### Crystals that contain tungsten compared by mean nearest-neighbour distance and density

GPAW calculations with MS2 give the mean nearest-neighbour distance and density of the 18 crystals that contain tungsten listed here. The mean atomic mass requires no calculation beyond the formula.

<table>
<tr><th>crystal</th><th>structure</th><th>mean nearest-neighbour distance (Å)</th><th>mean atomic mass (u)</th><th>density (g/cm³)</th></tr>
<tr><td>WSi2</td><td>I4/mmm</td><td>2.5997</td><td>80</td><td>9.90</td></tr>
<tr><td>TaW</td><td>Cmmm</td><td>2.7649</td><td>182</td><td>18.42</td></tr>
<tr><td>Zr3Ru2WSi3</td><td>Amm2</td><td>2.5751</td><td>83</td><td>8.59</td></tr>
<tr><td>WMo</td><td>CsCl type</td><td>2.7225</td><td>140</td><td>14.95</td></tr>
<tr><td>NiWSi4</td><td>C2/m</td><td>2.3605</td><td>59</td><td>6.96</td></tr>
<tr><td>Re2W</td><td>I4/mmm</td><td>2.6737</td><td>185</td><td>20.60</td></tr>
<tr><td>Na2TiWO6</td><td>R3</td><td>1.9617</td><td>37</td><td>5.51</td></tr>
<tr><td>WC</td><td>NiAs type</td><td>2.1988</td><td>98</td><td>15.69</td></tr>
<tr><td>WN</td><td>WC type</td><td>2.1845</td><td>99</td><td>16.31</td></tr>
<tr><td>TiTaCo9W</td><td>P4mm</td><td>2.4954</td><td>79</td><td>11.56</td></tr>
<tr><td>WMo2</td><td>I4/mmm</td><td>2.7219</td><td>125</td><td>13.39</td></tr>
<tr><td>WS</td><td>WC type</td><td>2.4828</td><td>108</td><td>12.63</td></tr>
<tr><td>TaW</td><td>R-3m</td><td>2.7593</td><td>182</td><td>17.86</td></tr>
<tr><td>TiAg2WO6</td><td>R3</td><td>1.9695</td><td>54</td><td>7.80</td></tr>
<tr><td>W2Si</td><td>P-31m</td><td>2.4315</td><td>132</td><td>12.55</td></tr>
<tr><td>NaTiAgWO6</td><td>R3</td><td>1.9648</td><td>46</td><td>6.66</td></tr>
<tr><td>VW</td><td>CsCl type</td><td>2.6485</td><td>117</td><td>13.63</td></tr>
<tr><td>Ba2NiWO6</td><td>Fm-3m</td><td>2.1327</td><td>61</td><td>7.75</td></tr>
</table>

A higher mean atomic mass tends to go with a higher density. Counter to this, the density of W2Si (12.55 g/cm³) is lower than that of WC (15.69 g/cm³), although W2Si has the higher mean atomic mass (132 u against 98 u). W2Si has heavier atoms than WC, yet a lower density. The reason is its volume per atom of 17.459 Å³, compared with 10.361 Å³. Averaged over the 4 crystals that contain oxygen, the density is 6.93 g/cm³. The remaining crystals average 13.79 g/cm³. The density ranges from 5.51 g/cm³ for Na2TiWO6 to 20.60 g/cm³ for Re2W.